Each row of the table is one of 6 films with (11-20) faces that contain platinum. The columns give the mean nearest-neighbour distance and surface energy. These are results of MEAM calculations in LAMMPS 22 Jul 2025.

| crystal | crystal structure | film | mean nearest-neighbour distance (Å) | surface energy (J/m²) |
|---|---|---|---|---|
| Cu2Pt(11-20) | P-3m1 | 4.0 Å | 2.4803 | 1.7 |
| CuPt(11-20) | R-3m | 5.5 Å | 2.5169 | 2.0 |
| NiPt(11-20) | WC type | 9.4 Å | 2.5216 | 2.0 |
| Pt(11-20) | hcp | 8.3 Å | 2.6199 | 2.1 |
| CoPt(11-20) | R-3m | 6.8 Å | 2.5976 | 2.3 |
| FePt(11-20) | R-3m | 5.4 Å | 2.5725 | 2.6 |

- As a rule, a larger mean nearest-neighbour distance goes with a higher surface energy in this table.
- An exception is Pt(11-20). Its mean nearest-neighbour distance of 2.6199 Å is larger than the 2.5725 Å of FePt(11-20). Its surface energy of 2.1 J/m² is lower than the 2.6 J/m² of FePt(11-20).
- No crystal in the table has a mean nearest-neighbour distance above that of Pt(11-20), which is 2.6199 Å. No crystal has one below that of Cu2Pt(11-20), which is 2.4803 Å.